### Computed density of states near the Fermi level and maximum shift of a host atom across point defects in crystals that contain platinum

Here are density of states near the Fermi level and maximum shift of a host atom for 9 point defects in crystals that contain platinum. Every value was calculated with PBEsol, using VASP.

| crystal | crystal structure | defect | DOS within 0.4 eV of the Fermi level (states/eV per atom) | max. shift of a host atom (Å) |
|---|---|---|---|---|
| Pt4Si3Ge | Pmc2_1 | N interstitial, cell of 33 atoms | 0.24 | 0.652 |
| PtSi | Pnma | Pt vacancy, cell of 31 atoms | 0.25 | 0.236 |
| Pt2Si3 | P6_3/mmc | Pt-on-Si antisite (4-fold site), cell of 30 atoms | 0.29 | 0.473 |
| ZrPt4MoSi6 | Pm | Pt interstitial, cell of 25 atoms | 0.30 | 0.522 |
| In7Pt3 | Im-3m | Pt-on-In antisite (7-fold site), cell of 40 atoms | 0.34 | 0.223 |
| Cu5Pt | Cmmm | Cu vacancy (site 2 of 3), cell of 35 atoms | 0.36 | 0.049 |
| Al3NiPtRh | P4mm | Rh vacancy, cell of 23 atoms | 0.42 | 0.065 |
| ZnPt3 | Cu3Au type | Zn-on-Pt antisite, cell of 32 atoms | 0.72 | 0.045 |
| CdPt3 | Cu3Au type | Cd vacancy, cell of 31 atoms | 0.82 | 0.071 |

For the Zn-on-Pt antisite in ZnPt3 the maximum shift of a host atom is 0.045 Å, the smallest in the set, whereas the N interstitial in Pt4Si3Ge reaches 0.652 Å, the largest. There is a tendency for maximum shift of a host atom and density of states near the Fermi level to move in opposite directions: where the maximum shift of a host atom is larger, the density of states near the Fermi level is usually lower. Against the tendency, the Pt interstitial in ZrPt4MoSi6 and the Pt vacancy in PtSi stand the other way round in density of states near the Fermi level: the Pt interstitial in ZrPt4MoSi6 has the larger maximum shift of a host atom (0.522 Å vs. 0.236 Å), but a density of states near the Fermi level of 0.30 states/eV per atom, which is higher than 0.25 states/eV per atom. Averaged over the 4 crystals that contain silicon, the maximum shift of a host atom is 0.471 Å, compared with 0.091 Å for the rest.